**Computed density and volume per atom for a set of crystals of space group Pmmm**

We start with 11 crystals of space group Pmmm. Their density and volume per atom were calculated with PET-OMat-S in UPET, and the table shows the results. Unlike the other columns, the mean atomic mass needs no calculation of this kind, since it is fixed by the formula.

| crystal | density (g/cm³) | mean atomic mass (u) | volume per atom (Å³) |
|---|---|---|---|
| Fe11NiPt4 | 11.7 | 91 | 12.94 |
| FeCoCuPd | 9.4 | 71 | 12.62 |
| InNi3 | 9.2 | 73 | 13.08 |
| HfNb2WO8 | 7.5 | 56 | 12.48 |
| Mn2Al4CoAu | 7.2 | 59 | 13.56 |
| Ca2Sn5Pb | 6.6 | 110 | 27.76 |
| Al4Co2NiAg | 6.3 | 49 | 12.92 |
| Zr2SiGe | 6.3 | 71 | 18.79 |
| BaSrTiVO6 | 5.6 | 42 | 12.54 |
| Al3Ag | 4.7 | 47 | 16.84 |
| TiNbV2O8 | 4.6 | 31 | 11.06 |

A higher density and a higher mean atomic mass tend to go together in these crystals, even if not every crystal fits the pattern. Not every pair follows this pattern. Compare FeCoCuPd and Ca2Sn5Pb: FeCoCuPd has the higher density, 9.4 g/cm³ to 6.6 g/cm³, and still its mean atomic mass, 71 u, is lower than the 110 u of Ca2Sn5Pb. At first sight it may seem odd that Ca2Sn5Pb is less dense than FeCoCuPd even though its atoms are heavier. The explanation is that they take up more room, 27.76 Å³ per atom against 12.62 Å³, and density is the mean atomic mass divided by the volume per atom. We see a further exception when HfNb2WO8 is compared with Zr2SiGe. Here HfNb2WO8 has the higher density, 7.5 g/cm³ against 6.3 g/cm³ for Zr2SiGe. Its mean atomic mass, however, is lower: 56 u for HfNb2WO8 and 71 u for Zr2SiGe. Even with heavier atoms, Zr2SiGe ends up less dense than HfNb2WO8. Its volume per atom is 18.79 Å³, compared with 12.48 Å³ for HfNb2WO8. As density is the ratio of mean atomic mass to volume per atom, the larger volume of Zr2SiGe explains the result. Fe11NiPt4 stands out with the highest density in the table (11.7 g/cm³), while the lowest density belongs to TiNbV2O8 (4.6 g/cm³).